Transverse speed of sound, volume per atom, elastic constant C44 and shear modulus of crystals of two elements

Below are PBEsol values of transverse speed of sound, volume per atom, elastic constant C44 and shear modulus for 11 crystals of two elements, obtained with VASP 6.6.1.

```
crystal    structure  transverse speed of sound (km/s)  volume per atom (Å³)  C44 (GPa)  shear modulus (GPa)
Cu7W           Fm-3m                               2.3                  12.1      92.85                59.37
Ir7Sb          Fm-3m                               2.9                  14.7     201.35               172.77
In2O3            R-3                               3.0                  13.5      47.04                59.92
CaGe2      CdI2 type                               2.5                  22.5      38.11                28.78
CuS2            Pa-3                               3.0                  15.5      46.01                40.59
Sr2Hg         I4/mmm                               1.6                  37.0      13.53                14.32
KNa2        P6_3/mmc                               1.7                  46.7       2.70                 3.06
ZnTe        wurtzite                               2.0                  28.0      19.54                23.72
GeO2          P3_221                               2.4                  13.6      31.66                25.09
GaPt3     Cu3Au type                               2.3                  14.7     112.42                94.49
NaNi2    cubic Laves                               3.1                  13.6      60.84                55.99
```

Where the shear modulus is higher, the volume per atom is usually smaller. Ir7Sb and Cu7W run against this trend. The shear modulus of Ir7Sb is higher (172.77 GPa against 59.37 GPa), but its volume per atom is larger (14.7 Å³ against 12.1 Å³).